Calculated mean nearest-neighbour distance and density of states near the Fermi level of crystals that contain platinum

Shown below are 14 crystals that contain platinum with their mean nearest-neighbour distance and density of states near the Fermi level. All values were calculated with r2SCAN using VASP.

```
crystal	structure	mean nearest-neighbour distance (Å)	DOS within 0.2 eV of the Fermi level (states/eV per atom)
AlPt5P	P4/mmm	2.53	0.1
AgAu2Pt	F-43m	2.80	0.3
AlInPt	half-Heusler	2.68	0.4
NbPt2	I4/mmm	2.75	0.4
Pt3W2Ge	Cm	2.66	0.5
YbPt5	P6/mmm	2.73	0.6
PtGe2	P6/mmm	2.69	0.7
ScPt3	Cu3Au type	2.82	0.7
LaPt5	P6/mmm	2.77	0.7
YPt3	Cu3Au type	2.90	0.7
PtF2	rutile	2.04	0.8
TiCoPtRu	Pmmm	2.63	0.9
PtRu4	P-3m1	2.64	0.9
Pt3Ru	Cu3Au type	2.76	1.5
```

There is no obvious connection here between the mean nearest-neighbour distance and the density of states near the Fermi level. Taking the 3 crystals that contain ruthenium as a group, their mean density of states near the Fermi level is 1.1 states/eV per atom. The remaining crystals average 0.5 states/eV per atom.